## Calculated formation energy, maximum zone-centre phonon frequency without LO shift, elastic constant C11 and lattice parameter a for crystals of space group Fm-3m that contain oxygen

We look at 9 crystals of space group Fm-3m that contain oxygen in this table. The formation energy, maximum zone-centre phonon frequency without LO shift, elastic constant C11 and lattice parameter a were calculated with SevenNet-l3i5, using SevenNet.

| crystal | formation energy (eV/atom) | max. phonon at Γ, no LO shift (cm⁻¹) | C11 (GPa) | a (Å) |
|---|---|---|---|---|
| Na2TaNbO6 | -2.514 | 917 | 414 | 7.9921 |
| TaNbAg2O6 | -1.854 | 921 | 385 | 8.0209 |
| LaAl2BiO6 | -2.661 | 748 | 293 | 7.6056 |
| Ba2HfTiO6 | -3.229 | 752 | 283 | 8.2337 |
| CaAsO3 | -1.806 | 660 | 262 | 7.8236 |
| TiSnPb2O6 | -1.826 | 761 | 260 | 8.1047 |
| Ba2RuSnO6 | -1.912 | 699 | 242 | 8.2739 |
| Ba2TiPbO6 | -2.390 | 687 | 236 | 8.3851 |
| Ba2MgTeO6 | -2.272 | 682 | 177 | 8.2361 |

TaNbAg2O6 has the highest maximum zone-centre phonon frequency without LO shift in the table, at 921 cm⁻¹. CaAsO3 has the lowest maximum zone-centre phonon frequency without LO shift, at 660 cm⁻¹. In most cases a higher elastic constant C11 goes with a higher maximum zone-centre phonon frequency without LO shift.

LaAl2BiO6 and TiSnPb2O6 break the pattern. LaAl2BiO6 has the higher elastic constant C11, at 293 GPa against 260 GPa. Its maximum zone-centre phonon frequency without LO shift, 748 cm⁻¹, is lower than the 761 cm⁻¹ of TiSnPb2O6. Compare CaAsO3 with Ba2RuSnO6 as well. For CaAsO3, the elastic constant C11 is higher: 262 GPa against 242 GPa. The maximum zone-centre phonon frequency without LO shift of CaAsO3 is lower all the same, with 660 cm⁻¹ against 699 cm⁻¹. The mean maximum zone-centre phonon frequency without LO shift is 705 cm⁻¹ for the 4 crystals that contain barium. It is 801 cm⁻¹ for all the others.